Calculations with EAM in LAMMPS 22 Jul 2025 yield the distance to the site's neighbours and change in volume per atom for 10 point defects in crystals that contain aluminium. These values make up the table.

```
crystal    crystal structure                                             defect  mean distance to neighbours (Å)  change in volume (%)
Al5Ag                   P2/m                         Ti-doped, cell of 36 atoms                             2.88                  0.41
Al2Pt           antifluorite                         Co-doped, cell of 24 atoms                             2.49                 -0.49
Al3Pt2                 P-3m1                         Ni-doped, cell of 30 atoms                             2.65                 -0.82
Al                       fcc                                           6.25% Pb                             3.04                  8.07
Al5Cu                  P-3m1                         Pb-doped, cell of 24 atoms                             2.92                  4.21
Al5Cu3                    Pm                                           16.7% Ag                             2.80                  1.93
Al7Co                  P-6m2                         Ni-doped, cell of 32 atoms                             2.64                  0.13
Al2Ni3Pt3               Pmmm  12.5% Fe, +2.4% biaxial strain in the (001) plane                             2.59                 -1.34
AlPt3             Cu3Au type                         Fe-doped, cell of 32 atoms                             2.72                 -0.97
Al4Cu                 I4/mmm                         Ni-doped, cell of 25 atoms                             2.75                 -0.16
```

Among these crystals, Al with 6.25% Pb reaches the largest distance to the site's neighbours. The crystal with the smallest distance to the site's neighbours is Co-doped Al2Pt. The change in volume per atom broadly follows the distance to the site's neighbours. Compare Fe-doped AlPt3 with Co-doped Al2Pt. The distance to the site's neighbours is 2.72 Å for Fe-doped AlPt3 and 2.49 Å for Co-doped Al2Pt. The change in volume per atom, however, is -0.97 % for Fe-doped AlPt3 and -0.49 % for Co-doped Al2Pt, so it is smaller for Fe-doped AlPt3. A mean distance to the site's neighbours of 2.61 Å holds for the 4 crystals that contain platinum. The rest have a mean of 2.84 Å.